**Crystals of two elements and their calculated density of states near the Fermi level and density**

Using VASP 6.6.1 with r2SCAN, we computed the density of states near the Fermi level and density of 12 crystals of two elements, and the table reports the results.

\begin{tabular}{lrr}
\hline
crystal & DOS within 0.2 eV of the Fermi level (states/eV per atom) & density (g/cm³) \\
\hline
VPd (P4/mmm) & 0.89 & 9.387 \\
FeO (rock salt) & 0.60 & 6.152 \\
VC (rock salt) & 0.54 & 5.856 \\
SrIn (CsCl type) & 0.52 & 5.016 \\
Al2Rh (antifluorite) & 0.45 & 5.268 \\
NiCu6 (C2/m) & 0.40 & 9.242 \\
SiSn (I-4m2) & 0.38 & 5.655 \\
TaO2 (rutile) & 0.35 & 10.021 \\
Hg2O (Pn-3m) & 0.29 & 9.899 \\
LiAu (NiAs type) & 0.24 & 9.230 \\
Si3Sn5 (P3m1) & 0.11 & 4.825 \\
Si4C (R3m) & 0.09 & 2.595 \\
\hline
\end{tabular}

Of all entries, TaO2 shows the highest density and Si4C the lowest, at 10.021 g/cm³ and 2.595 g/cm³ respectively. Within this table, the density of states near the Fermi level and the density show no clear relation. A mean density of 4.358 g/cm³ is found for the 3 crystals that contain silicon, compared with 7.786 g/cm³ for the rest.